The values in the table are not measured but calculated: density, volume per atom and formation energy for 11 crystals that contain antimony, obtained with PBEsol+D3(BJ) in SIESTA.

| crystal | structure | density (g/cm³) | volume per atom (Å³) | formation energy (eV/atom) |
|---|---|---|---|---|
| In4SbAs2P | Amm2 | 5.52 | 28.66 | -0.0845 |
| AlIn2Sb3 | P3m1 | 5.36 | 32.13 | -0.0029 |
| GaHgSbSe | R3m | 7.07 | 27.65 | -0.2020 |
| BiSbSe2 | P3m1 | 7.52 | 26.97 | -0.3109 |
| BiSbTe2 | P3m1 | 7.82 | 31.12 | -0.1640 |
| Sb2As2Te5Se | Pm | 6.65 | 27.71 | -0.0720 |
| Al4Sb2AsP | Pm | 3.82 | 24.83 | -0.2133 |
| In6Sb5As | P3m1 | 5.76 | 32.97 | -0.0158 |
| Ga4SbAsP2 | R3m | 4.95 | 22.53 | -0.2130 |
| BiSbS2 | P3m1 | 6.71 | 24.44 | -0.4969 |
| InSb | zinc blende | 5.78 | 34.01 | -0.0026 |

On the whole, a higher formation energy goes with a larger volume per atom in this table. A case that runs against it is Sb2As2Te5Se, whose formation energy of -0.0720 eV/atom exceeds the -0.1640 eV/atom of BiSbTe2, while its volume per atom of 27.71 Å³ is smaller than the value for BiSbTe2, 31.12 Å³. The trend also fails for Ga4SbAsP2 and BiSbSe2: Ga4SbAsP2 has the higher formation energy of the two (-0.2130 eV/atom against -0.3109 eV/atom), but its volume per atom is smaller, 22.53 Å³ compared with 26.97 Å³ for BiSbSe2. If we separate the 3 crystals that contain bismuth from the rest, the mean formation energy is -0.3239 eV/atom for the first group and -0.1008 eV/atom for the second. Looking down the formation energy column, the largest value belongs to InSb (-0.0026 eV/atom) and the smallest to BiSbS2 (-0.4969 eV/atom).